What follows are the calculated formation energy, lattice parameter b and volume per atom of 7 crystals of space group Immm that contain gallium. The method was PET-OMAD-S, and the program was UPET. The mean atomic mass needs no simulation. Each formula determines it.

\begin{tabular}{lrrrr}
\hline
crystal & formation energy (eV/atom) & b (Å) & volume per atom (Å³) & mean atomic mass (u) \\
\hline
Al2Ga & 0.019 & 3.9955 & 16.487 & 41 \\
Sc2GaN3 & -1.411 & 4.4648 & 10.621 & 34 \\
YGa4N5 & -0.429 & 4.5194 & 10.523 & 44 \\
YGa2N3 & -0.658 & 4.6621 & 11.182 & 45 \\
Hf3GaN2 & -1.130 & 5.0335 & 14.073 & 106 \\
GaBSbAs & 0.729 & 5.2844 & 18.051 & 69 \\
GaIn3Te3Se & -0.294 & 6.0757 & 26.909 & 109 \\
\hline
\end{tabular}

In most cases, the crystals with the larger lattice parameter b also show the higher mean atomic mass. Sc2GaN3 and Al2Ga break the pattern. The lattice parameter b of Sc2GaN3, 4.4648 Å, is larger than the 3.9955 Å of Al2Ga. Even so, its mean atomic mass is lower: 34 u against 41 u. The lattice parameter b is largest for GaIn3Te3Se (6.0757 Å) and smallest for Al2Ga (3.9955 Å).